**Calculated Debye temperature and shear modulus for crystals that contain nitrogen**

This brief covers 10 crystals that contain nitrogen. For each, it gives Debye temperature and shear modulus. The values come from PET-MAD-S 1.6 calculations run in UPET 0.3.1.

```
crystal            elastic Debye temperature (K)  shear modulus (GPa)
B2PN (R3m)                                  1145                163.5
TiWCN (Pmm2)                                 696                221.7
HfTiNb2N4 (Pmm2)                             671                185.0
ZnSiN2 (P2_1/c)                              668                 92.3
AlWN2 (P3m1)                                 575                133.1
V4N3O (Pm-3m)                                547                 69.7
SrTaNO2 (Pmc2_1)                             461                 85.7
Sc2AlIn3N6 (P31m)                            457                 58.5
Pb2NCl (R-3m)                                157                 14.9
Ag3Te2C3SN3 (Cm)                             134                  5.0
```

- The shear modulus spans from 5.0 GPa for Ag3Te2C3SN3 to 221.7 GPa for TiWCN.
- Sorting by shear modulus roughly sorts by Debye temperature too. The crystals with a higher shear modulus mostly show a higher Debye temperature.
- TiWCN goes against this trend. Its shear modulus is higher than that of B2PN, 221.7 GPa against 163.5 GPa. Yet its Debye temperature is lower, 696 K against 1145 K.